Using VASP with PBE, the effective hole masses were calculated for 6 crystals of space group Aem2, and the table below presents them side by side. While the other values are calculated, the mean atomic mass simply follows from the chemical formula of each crystal.

| crystal | mean atomic mass (u) | hole mass (mₑ) |
|---|---|---|
| Li3PSeS3 | 28.37 | 1.255 |
| Zn4TeSe2S | 72.39 | 0.254 |
| MgZnCd2Te4 | 103.11 | 0.224 |
| Mg2ZnHgTe3Se | 97.04 | 0.223 |
| MgZnCdHgSe4 | 89.82 | 0.187 |
| MgZnCdHgTe4 | 114.14 | 0.158 |

The effective hole mass ranges from 0.158 mₑ for MgZnCdHgTe4 up to 1.255 mₑ for Li3PSeS3, so these two crystals mark the smallest and the largest effective hole mass in the table. If we order the crystals by effective hole mass, we see that those with a larger effective hole mass mostly have a lower mean atomic mass, though not in every case. Compare MgZnCd2Te4 with MgZnCdHgSe4: MgZnCd2Te4 has the larger effective hole mass, 0.224 mₑ against 0.187 mₑ, while its mean atomic mass of 103.11 u is higher than the 89.82 u of MgZnCdHgSe4. A mean effective hole mass of 0.189 mₑ is found for the 3 crystals that contain mercury, against 0.578 mₑ for all the rest.